Calculations with r2SCAN in the unnamed plane-wave code gave the work function and density of states near the Fermi level of 16 films with (11-20) faces, which the table reports. The geometries had been relaxed with PBE before the present calculations.

| crystal | crystal structure | film | work function (eV) | DOS within 0.2 eV of the Fermi level (states/eV per atom) |
|---|---|---|---|---|
| Al4SiC2(11-20) | R-3m | 8.9 Å | 4.049 | 0.05 |
| NbSiC2(11-20) | P3m1 | 6.4 Å | 4.259 | 0.19 |
| ZrHfCN(11-20) | R3m | 8.2 Å | 3.044 | 0.25 |
| Al2AsP(11-20) | R-3m | 12.7 Å | 4.789 | 0.28 |
| Hf3NbC4(11-20) | R-3m | 6.5 Å | 3.356 | 0.36 |
| VSiC2(11-20) | P3m1 | 4.7 Å | 4.610 | 0.37 |
| CaSi2(11-20) | R-3m | 5.8 Å | 3.694 | 0.42 |
| WN(11-20) | WC type | 8.6 Å | 4.529 | 0.45 |
| TiNb3N4(11-20) | P-6m2 | 7.4 Å | 4.103 | 0.45 |
| Al4CuIr(11-20) | R-3m | 6.2 Å | 4.536 | 0.49 |
| Al3Co3Ni2Pt2(11-20) | – | 8 Å, Co at the surface | 4.479 | 0.49 |
| Nb2WCN2(11-20) | P3m1 | 7.4 Å | 4.281 | 0.50 |
| ZrHf3CN3(11-20) | R3m | 4.9 Å | 3.387 | 0.51 |
| Zr2SnC(11-20) | P6_3/mmc | 5.1 Å | 3.271 | 0.55 |
| Ba2AuPtAs2(11-20) | P-6m2 | 8.9 Å | 3.405 | 0.56 |
| Ti4Al2CN(11-20) | P-3m1 | 7.6 Å | 3.227 | 0.67 |

In the table, the density of states near the Fermi level of Ti4Al2CN(11-20) (0.67 states/eV per atom) is the highest, and that of Al4SiC2(11-20) (0.05 states/eV per atom) the lowest. Within this table, knowing the work function of a crystal does not indicate its density of states near the Fermi level. NbSiC2(11-20) and Nb2WCN2(11-20) have nearly the same work function (4.259 eV and 4.281 eV) but clearly different densities of states near the Fermi level (0.19 states/eV per atom and 0.50 states/eV per atom). The 4 crystals that contain silicon have a mean density of states near the Fermi level of 0.26 states/eV per atom, the others a mean of 0.46 states/eV per atom.